### Crystals that contain gallium: mean nearest-neighbour distance, density and formation energy

The mean nearest-neighbour distance, density and formation energy of 12 crystals that contain gallium in this table come from PET-MAD-S 1.6 calculations in UPET. Unlike the other columns, mean atomic mass needs no calculation beyond the formula.

| crystal | structure | mean atomic mass (u) | mean nearest-neighbour distance (Å) | density (g/cm³) | formation energy (eV/atom) |
|---|---|---|---|---|---|
| Ga2Ag | I4/mmm | 82 | 2.89 | 7.923 | 0.067 |
| Ga2Cu | P4/mmm | 68 | 2.51 | 7.404 | -0.098 |
| Ga4Bi3Sb | P-43m | 128 | 2.71 | 6.806 | -0.077 |
| YGa3N4 | Pmmm | 44 | 2.14 | 6.794 | -0.535 |
| Ga2InAsN2 | Cm | 60 | 2.07 | 6.205 | -0.261 |
| BaGaGeH | P3m1 | 70 | 2.15 | 5.480 | -0.616 |
| AlGa5Sb6 | C222 | 92 | 2.66 | 5.274 | -0.238 |
| GaIn3Sb2P2 | Fmm2 | 90 | 2.54 | 5.237 | -0.256 |
| YSc2AlGa4N8 | I-4m2 | 37 | 1.97 | 4.826 | -1.091 |
| Al2Ga3SbAs4 | R3m | 68 | 2.48 | 4.713 | -0.424 |
| Al2GaIn3As3P3 | Cm | 65 | 2.43 | 4.480 | -0.474 |
| Al3GaInP5 | Imm2 | 42 | 2.39 | 3.256 | -0.609 |

The mean nearest-neighbour distance is largest for Ga2Ag, at 2.89 Å, and smallest for YSc2AlGa4N8, at 1.97 Å. Where the mean nearest-neighbour distance is larger, the formation energy is usually higher too. Al3GaInP5 does not fit this trend. Its mean nearest-neighbour distance is larger than that of Ga2InAsN2 (2.39 Å against 2.07 Å), yet its formation energy is lower (-0.609 eV/atom against -0.261 eV/atom).